Computed formation energy and shear modulus for crystals of space group Cm

Using SevenNet 0.13.0 and SevenNet-0+D3(BJ), we obtained the formation energy and shear modulus of 13 crystals of space group Cm, listed in the table that follows.

| crystal | formation energy (eV/atom) | shear modulus (GPa) |
|---|---|---|
| Bi2Sb4Te7Se2 | -0.22 | 12.5 |
| HgCdTe2 | -0.23 | 8.0 |
| BiSb3Te3S3 | -0.26 | 10.0 |
| Al4SbAs3 | -0.34 | 27.2 |
| Bi2TeSe2 | -0.37 | 12.1 |
| Bi4TeSe5 | -0.39 | 12.0 |
| Ga2In2SeS3 | -0.62 | 13.6 |
| In2Cd3GeO8 | -1.41 | 24.0 |
| TaIn2SbO8 | -1.89 | 33.1 |
| ScGa2InO6 | -2.22 | 34.9 |
| TaNbAl2O8 | -2.90 | 71.7 |
| Sc2AlGaO6 | -3.01 | 66.5 |
| Sc2TiSiO7 | -3.31 | 53.5 |

Looking at the formation energy, the largest value belongs to Bi2Sb4Te7Se2 (-0.22 eV/atom) and the smallest to Sc2TiSiO7 (-3.31 eV/atom). The shear modulus and the formation energy largely run against each other here: a higher shear modulus usually comes with a lower formation energy. Bi2Sb4Te7Se2 and BiSb3Te3S3 run against this pattern. Bi2Sb4Te7Se2 has the higher shear modulus (12.5 GPa vs. 10.0 GPa), and still its formation energy, -0.22 eV/atom, is higher than the -0.26 eV/atom found for BiSb3Te3S3. The 6 crystals that contain oxygen have a mean formation energy of -2.46 eV/atom, compared with -0.35 eV/atom for the rest.